Here you find calculated longitudinal speed of sound, elastic constant C13 and shear modulus for 8 crystals that contain cobalt. The method is EAM, and the program is LAMMPS 22 Jul 2025.

| crystal | longitudinal speed of sound (km/s) | C13 (GPa) | shear modulus (GPa) |
|---|---|---|---|
| Co10NiCu (P3m1) | 5.50 | 110 | 66.6 |
| Co5NiCu2 (P4/mmm) | 5.29 | 137 | 64.9 |
| CoCu (I4_1/amd) | 5.05 | 125 | 61.7 |
| CoNiPt2 (P3m1) | 4.29 | 162 | 61.4 |
| CoNiPd (I4mm) | 4.90 | 146 | 55.9 |
| CoNi2Pd2 (R3m) | 4.75 | 104 | 53.0 |
| Fe2Co5Cu3 (P3m1) | 5.07 | 87 | 52.5 |
| CoCuPt (P3m1) | 4.09 | 112 | 50.1 |

Compare the longitudinal speed of sound and shear modulus columns. Mostly, where the longitudinal speed of sound is higher, the shear modulus is higher too. The trend is not strict. For Fe2Co5Cu3 the longitudinal speed of sound is 5.07 km/s, for CoNiPt2 it is 4.29 km/s. So Fe2Co5Cu3 has the higher longitudinal speed of sound. But the shear modulus of Fe2Co5Cu3 (52.5 GPa) is lower than that of CoNiPt2 (61.4 GPa). 5 crystals in the table contain nickel. Their mean shear modulus is 60.4 GPa. For the others, the mean is 54.8 GPa.